Computed formation energy, effective hole mass, density and minimum direct gap for crystals of space group C2

Listed below are the formation energy, effective hole mass, density and minimum direct gap of 10 crystals of space group C2, as calculated with PBEsol in VASP.

| crystal | formation energy (eV/atom) | hole mass (mₑ) | density (g/cm³) | minimum direct gap (eV) |
|---|---|---|---|---|
| LiV2BiO7 | -2.1867 | 1.3 | 4.7 | 2.43 |
| MgBe3Ge4P8 | -0.2407 | 0.3 | 3.3 | 0.99 |
| Si3Sn3N8 | -0.4396 | 1.4 | 5.4 | 1.40 |
| Sc4Te3Se3 | -1.3055 | 0.4 | 5.3 | 0.75 |
| Cs2BiSbO4 | -1.4932 | 3.5 | 5.8 | 2.24 |
| Al2CdTe2Se2 | -0.5765 | 0.3 | 4.8 | 1.52 |
| ZnGe3O7 | -1.6698 | 1.6 | 5.4 | 2.20 |
| Cu5Ag3O4 | -0.3049 | 0.4 | 6.8 | 0.33 |
| Al2B3N5 | -1.1972 | 0.6 | 3.4 | 3.67 |
| Si3Ge5Sn2 | 0.0358 | 0.1 | 4.8 | 0.63 |

The minimum direct gap is largest for Al2B3N5 (3.67 eV) and smallest for Cu5Ag3O4 (0.33 eV). In most cases, the formation energy is lower where the minimum direct gap is larger. Counter to the trend, Al2B3N5 shows a formation energy of -1.1972 eV/atom, which is higher than the -1.6698 eV/atom found for ZnGe3O7, even though Al2B3N5 has the larger minimum direct gap (3.67 eV against 2.20 eV). Si3Sn3N8 and Sc4Te3Se3 likewise run counter to the trend, since for Si3Sn3N8 a larger minimum direct gap (1.40 eV versus 0.75 eV) is accompanied by a higher formation energy (-0.4396 eV/atom versus -1.3055 eV/atom).